Exercise: lattice parameter a, lattice parameter b and band gap across crystals of space group Cmm2 that contain sulfur

In this exercise we work with 10 crystals of space group Cmm2 that contain sulfur, whose lattice parameter a, lattice parameter b and band gap were computed at the PBEsol level in GPAW 26.7.0.

\begin{tabular}{lrrr}
\hline
crystal & a (Å) & b (Å) & band gap (eV) \\
\hline
Cu3AsSe2S2 & 7.56 & 7.6550 & 0.000 \\
TaCu3Se2S2 & 7.69 & 7.9507 & 1.639 \\
NbCu3Te2S2 & 7.83 & 7.9946 & 0.000 \\
Mg3ZnSe2S2 & 8.07 & 8.1140 & 2.291 \\
Ti2VWS8 & 8.16 & 8.2348 & 0.000 \\
ZnCd3Se2S2 & 8.22 & 8.2731 & 0.824 \\
SiGeSn2S8 & 8.29 & 8.3259 & 0.000 \\
ZrSnSe2S2 & 8.71 & 8.8372 & 0.000 \\
YScAg2S4 & 8.88 & 8.9328 & 0.983 \\
Ba2TeS5 & 9.91 & 10.0377 & 0.946 \\
\hline
\end{tabular}

Plotted against each other, lattice parameter a and band gap would show no clear trend in this table. Both Mg3ZnSe2S2 and Ti2VWS8 have close values of lattice parameter a (8.07 Å and 8.16 Å), yet Mg3ZnSe2S2 has a band gap of 2.291 eV and Ti2VWS8 one of 0.000 eV.

Calculations of this kind do not show whether all of these crystals can be made, and some of them exist only on paper.